The table lists volume per atom and density for 11 crystals of two elements, calculated with PBE in the unnamed plane-wave code. Unlike the other values, the mean atomic mass is not computed. It is derived from the formula.

```
crystal    structure  mean atomic mass (u)  volume per atom (Å³)  density (g/cm³)
ScH5           P-43m                  8.33                   8.0              1.7
Si3N4          P-43m                 20.04                  10.1              3.3
CO2             Imma                 14.67                  11.3              2.2
PtIr2         P6/mmm                193.17                  15.3             20.9
Si3Te         P6/mmm                 52.96                  20.0              4.4
GaP      zinc blende                 50.35                  20.9              4.0
Y2Ir          P6/mmm                123.34                  21.2              9.6
Zr4Si3        P6/mmm                 64.16                  21.4              5.0
Cd2As    cubic Laves                 99.91                  22.5              7.4
InF      zinc blende                 66.91                  27.1              4.1
SnSe4         P6/mmm                 86.92                  40.0              3.6
```

Of the crystals listed, PtIr2 has the highest density and ScH5 the lowest. The table shows a tendency toward a higher mean atomic mass in crystals with a higher density. Si3Te and SnSe4 depart from this. The density of Si3Te is higher (4.4 g/cm³ against 3.6 g/cm³), but its mean atomic mass is lower (52.96 u against 86.92 u). Volume per atom: 40.0 Å³ for SnSe4, 20.0 Å³ for Si3Te. This explains why SnSe4 is less dense than Si3Te despite its heavier atoms, because density equals mean atomic mass over volume per atom.